**Crystals of three elements: elastic constant C12 and mean nearest-neighbour distance**

For this part of the report we calculated the elastic constant C12 and mean nearest-neighbour distance of 9 crystals of three elements using PET-MAD-S 1.6 in UPET 0.3.1, and the results are collected in the table.

| crystal | structure | C12 (GPa) | mean nearest-neighbour distance (Å) |
|---|---|---|---|
| V3BiSb | R-3m | 103.6 | 2.69 |
| AlAuTe2 | R-3m | 55.4 | 2.88 |
| LuB2C2 | P4/mbm | 200.8 | 1.73 |
| V2Se8I | I422 | 12.6 | 2.47 |
| NaCuAs | P6_3/mmc | 84.8 | 2.61 |
| TaMoC2 | P-6m2 | 127.2 | 2.21 |
| Hf2Ta3C5 | R-3m | 133.8 | 2.25 |
| ZnPbS2 | P3m1 | 33.1 | 2.47 |
| CsTlI2 | P-3m1 | 10.2 | 3.64 |

Looking at the elastic constant C12, the two ends are LuB2C2 (200.8 GPa) and CsTlI2 (10.2 GPa). Crystals with a higher elastic constant C12 mostly have a smaller mean nearest-neighbour distance. One case that goes against this is V3BiSb compared with V2Se8I. With an elastic constant C12 of 103.6 GPa against 12.6 GPa, V3BiSb has the higher elastic constant C12, but its mean nearest-neighbour distance of 2.69 Å is larger than the 2.47 Å of V2Se8I. On average, the elastic constant C12 is 153.9 GPa for the 3 crystals that contain carbon and 49.9 GPa for the rest.